### A computational survey of elastic constant C13, formation energy, elastic constant C33 and volume per atom in crystals that contain tin

The following table summarizes calculated elastic constant C13, formation energy, elastic constant C33 and volume per atom for 9 crystals that contain tin. The calculations employed SevenNet-l3i5 as implemented in SevenNet 0.13.0.

| crystal | C13 (GPa) | formation energy (eV/atom) | C33 (GPa) | volume per atom (Å³) |
|---|---|---|---|---|
| Si3Sn5 (P3m1) | 39 | 0.171 | 88.90 | 29.6 |
| Si2Sn3Pb3 (P3m1) | 33 | 0.277 | 63.25 | 35.1 |
| MgSnBi2 (R3m) | 22 | 0.019 | 28.58 | 39.8 |
| ZrGe3Sn4 (P3m1) | 53 | 0.148 | 105.28 | 30.0 |
| La2SnPbO6 (R-3) | 45 | -2.379 | 120.69 | 16.6 |
| SnPbSO2 (P4/mmm) | 39 | -0.854 | 141.20 | 17.4 |
| Si3Ge3Sn2 (P3m1) | 38 | 0.094 | 100.40 | 25.1 |
| ZnCuSn2O6 (R3) | 92 | -1.282 | 186.75 | 11.8 |
| TiSi2SnO8 (I-4m2) | 155 | -2.414 | 420.58 | 10.5 |

Of all entries, Si2Sn3Pb3 shows the highest formation energy, 0.277 eV/atom, whereas the formation energy of TiSi2SnO8, -2.414 eV/atom, is the lowest. A higher formation energy is, for the most part, accompanied by a larger volume per atom. A counterexample is given by Si3Sn5 and MgSnBi2. With a formation energy of 0.171 eV/atom, Si3Sn5 exceeds MgSnBi2 (0.019 eV/atom) in this respect, but its volume per atom, 29.6 Å³, is smaller than the 39.8 Å³ found for MgSnBi2.